# Computed change in volume per atom and gap between filled and empty levels across arsenic-doped crystals that contain phosphorus

The table below lists change in volume per atom and gap between filled and empty levels for 9 arsenic-doped crystals that contain phosphorus, all calculated with r2SCAN in VASP 6.6.1.

```
crystal,crystal structure,defect,change in volume (%),gap between filled and empty levels (eV)
InP,zinc blende,"As-doped, cell of 32 atoms",0.115,0.72
PtP2,Pa-3,"As-doped, cell of 48 atoms",0.478,1.27
In4SbP3,P-43m,"As-doped, cell of 32 atoms",0.586,0.30
CdGeP2,I-42d,"As-doped, cell of 32 atoms",0.749,1.16
Au2P3,C2/m,"As-doped, cell of 30 atoms",0.806,0.00
Cs3P2Cl9,P-3m1,"As-doped, cell of 28 atoms",0.856,2.38
BP,zinc blende,"As-doped, cell of 32 atoms",1.039,1.53
YPO4,I4_1/amd,"As-doped, cell of 36 atoms",1.815,5.43
ScPO4,I4_1/amd,"As-doped, cell of 36 atoms",1.905,5.01
```

In general, a larger change in volume per atom comes with a larger gap between filled and empty levels in this table. An exception shows up with As-doped Au2P3, whose change in volume per atom of 0.806 % is larger than that of As-doped PtP2 (0.478 %). Its gap between filled and empty levels, 0.00 eV, is nonetheless smaller than the 1.27 eV of As-doped PtP2. As-doped YPO4 has the largest gap between filled and empty levels here (5.43 eV), and As-doped Au2P3 the smallest (0.00 eV).